The minimum direct gaps of 12 crystals of three elements were computed with PBEsol in GPAW. The table collects the results. The crystal structures had been relaxed beforehand with PBE+D3(BJ). Unlike the other columns, the mean atomic mass comes from the formula, not from the calculations.

<table>
<tr><th>crystal</th><th>structure</th><th>mean atomic mass (u)</th><th>minimum direct gap (eV)</th></tr>
<tr><td>HfTiS4</td><td>P3m1</td><td>59</td><td>0.4</td></tr>
<tr><td>HfSeS</td><td>P2/m</td><td>97</td><td>0.6</td></tr>
<tr><td>MoTeSe</td><td>P-6m2</td><td>101</td><td>0.7</td></tr>
<tr><td>HgICl</td><td>P-4m2</td><td>121</td><td>0.7</td></tr>
<tr><td>ZrHf2S6</td><td>C2/m</td><td>71</td><td>0.9</td></tr>
<tr><td>W3MoSe8</td><td>Pmm2</td><td>107</td><td>1.0</td></tr>
<tr><td>Hf5Se8S2</td><td>P-3m1</td><td>106</td><td>1.1</td></tr>
<tr><td>ZrSeS</td><td>P3m1</td><td>67</td><td>1.2</td></tr>
<tr><td>MoTeS</td><td>P6_3mc</td><td>85</td><td>1.3</td></tr>
<tr><td>WTeS</td><td>P6_3mc</td><td>114</td><td>1.4</td></tr>
<tr><td>W2SeS3</td><td>P3m1</td><td>90</td><td>1.5</td></tr>
<tr><td>AlBN2</td><td>P-6m2</td><td>16</td><td>3.0</td></tr>
</table>

The mean atomic mass and the minimum direct gap show no clear relation in this table. Of all entries, AlBN2 has the largest minimum direct gap (3.0 eV). HfTiS4 has the smallest (0.4 eV). For the 4 crystals that contain hafnium, the mean minimum direct gap is 0.8 eV, against 1.4 eV for the rest.